We report the mean nearest-neighbour distance and density of states near the Fermi level of 9 films with (11-20) faces. Each value was calculated with PBEsol, as implemented in CP2K.

```
crystal         crystal structure                     film  mean nearest-neighbour distance (Å)  DOS within 0.2 eV of the Fermi level (states/eV per atom)
NiCuSb2(11-20)              P-3m1                    8.1 Å                               2.5290                                                      0.472
NbVCO(11-20)                  R3m                    6.1 Å                               1.9843                                                      0.605
MoP(11-20)                WC type                    6.4 Å                               2.4059                                                      0.722
Ta2NbN3(11-20)                  –   9 Å, Nb at the surface                               2.1480                                                      0.498
NbN(11-20)                WC type                    8.8 Å                               2.1464                                                      0.542
Si2GeC(11-20)                 R3m                    6.8 Å                               2.0126                                                      0.344
Y2C(11-20)                      –    7 Å, Y at the surface                               2.2806                                                      0.895
TaN(11-20)                WC type                    7.3 Å                               2.1298                                                      0.529
CaSi2(11-20)                    –  10 Å, Ca at the surface                               2.6299                                                      0.271
```

Across these crystals, the density of states near the Fermi level does not follow the mean nearest-neighbour distance in any clear way. The largest mean nearest-neighbour distance in the set belongs to CaSi2(11-20), at 2.6299 Å, while NbVCO(11-20) has the smallest mean nearest-neighbour distance, at 1.9843 Å.